### Table of density of states near the Fermi level and lattice parameter a for crystals of space group Fm-3m

Each of the 13 crystals of space group Fm-3m below is given with its density of states near the Fermi level and lattice parameter a. These were calculated with vdW-DF-cx in SIESTA.

\begin{tabular}{lrr}
\hline
crystal & DOS within 0.2 eV of the Fermi level (states/eV per atom) & a (Å) \\
\hline
Li3La & 1.19 & 7.470 \\
LaMg3 & 0.51 & 7.471 \\
LaSc3 & 1.56 & 7.496 \\
Zn6Mo & 0.72 & 7.557 \\
RbW2O6 & 0.15 & 7.797 \\
BaCaNb2O6 & 0.25 & 8.095 \\
BaSrNb2O6 & 0.25 & 8.128 \\
BaNb2PbO6 & 0.32 & 8.152 \\
Na2AgPdF6 & 0.37 & 8.532 \\
K2AgPdF6 & 0.37 & 8.604 \\
Rb2AgPdF6 & 0.38 & 8.659 \\
Cs2AgPdF6 & 0.40 & 8.769 \\
Rb2WCl6 & 1.18 & 9.820 \\
\hline
\end{tabular}

The lattice parameter a does not follow the density of states near the Fermi level in any clear way. Of these crystals, 3 contain lanthanum. Their mean density of states near the Fermi level is 1.09 states/eV per atom, against 0.44 states/eV per atom for the others.